Crystals that contain lithium: elastic constant C11 and maximum zone-centre phonon frequency without LO shift

For 12 crystals that contain lithium, I ran MACE-MPA-0 calculations in MACE 0.3.16 and collected the elastic constant C11 and maximum zone-centre phonon frequency without LO shift in the table below.

| crystal | structure | C11 (GPa) | max. phonon at Γ, no LO shift (cm⁻¹) |
|---|---|---|---|
| LiAgBrCl | P4/mmm | 45 | 142 |
| Cs2LiGaI6 | P4/mmm | 26 | 166 |
| Cs2LiInI6 | P4/mmm | 30 | 166 |
| LiYCu4 | F-43m | 107 | 261 |
| Li2LuMg | Heusler | 45 | 293 |
| LiInSe2 | P3m1 | 54 | 379 |
| LiZnFe2As2 | P4mm | 145 | 387 |
| Li2NbOsS6 | R-3 | 89 | 390 |
| LiGaIr4O8 | F-43m | 126 | 456 |
| Li2ScTaCo4 | R-3m | 219 | 471 |
| Li2BiSbO6 | R3 | 177 | 579 |
| LiCuOs2O6 | R32 | 334 | 638 |

LiAgBrCl sits at the low end with a maximum zone-centre phonon frequency without LO shift of 142 cm⁻¹, and LiCuOs2O6 at the high end with 638 cm⁻¹. There is a tendency for the maximum zone-centre phonon frequency without LO shift to be higher where the elastic constant C11 is higher. LiYCu4 has a higher elastic constant C11 than LiInSe2 (107 GPa vs. 54 GPa), yet the maximum zone-centre phonon frequency without LO shift of LiYCu4 is lower: 261 cm⁻¹ vs. 379 cm⁻¹. Averaged over the 3 entries that contain oxygen, the maximum zone-centre phonon frequency without LO shift is 558 cm⁻¹. The remaining crystals average 295 cm⁻¹.